# Table of formation energy, density of states near the Fermi level and volume per atom for crystals of space group P3m1

For 11 crystals of space group P3m1, the formation energy, density of states near the Fermi level and volume per atom given here were calculated with PBEsol, using SIESTA 5.4.2.

```
crystal    formation energy (eV/atom)  DOS within 0.2 eV of the Fermi level (states/eV per atom)  volume per atom (Å³)
Si5Pb                           0.239                                                        0.2                23.077
Ti2AlPt                        -0.463                                                        0.7                15.757
Ti3Ta2Cu5                       0.178                                                        0.9                14.462
SiGe3Sn2                        0.094                                                        0.1                26.563
Li3Mg5                         -0.020                                                        0.4                21.392
InCuO2                         -0.900                                                        0.4                13.754
MnMoAsP                        -0.411                                                        0.6                14.233
CoRhBiAs                        0.008                                                        0.7                17.240
In2Pd2Bi                       -0.305                                                        0.4                21.463
SiSnPbC                         0.669                                                        0.3                21.992
InCuPd                         -0.205                                                        0.4                15.538
```

The volume per atom ranges from 13.754 Å³ for InCuO2 to 26.563 Å³ for SiGe3Sn2. Crystals with a higher density of states near the Fermi level mostly have a smaller volume per atom. Ti2AlPt goes against this trend. Its density of states near the Fermi level is higher than that of InCuO2, 0.7 states/eV per atom against 0.4 states/eV per atom. Yet its volume per atom is larger, 15.757 Å³ against 13.754 Å³. The 3 crystals that contain silicon have a mean volume per atom of 23.877 Å³, and the others one of 16.730 Å³.